Below are 7 crystals of space group Cc that contain sulfur with their effective hole mass and band gap. All values were calculated with r2SCAN+rVV10 using VASP 6.6.1. Each structure had first been relaxed with PBEsol.

| crystal | hole mass (mₑ) | band gap (eV) |
|---|---|---|
| Au2GeS3 | 0.35 | 0.33 |
| Cu2GeS3 | 0.28 | 0.41 |
| Ag2GeS3 | 0.38 | 0.67 |
| In2Ag2GeS6 | 1.00 | 1.20 |
| In2S3 | 0.67 | 2.06 |
| Ga2S3 | 0.78 | 2.34 |
| Al2S3 | 1.42 | 3.37 |

As a tendency, a larger band gap goes with a larger effective hole mass. Cu2GeS3 and Au2GeS3 run against this: Cu2GeS3 has the larger band gap (0.41 eV against 0.33 eV), yet its effective hole mass is smaller, 0.28 mₑ against 0.35 mₑ.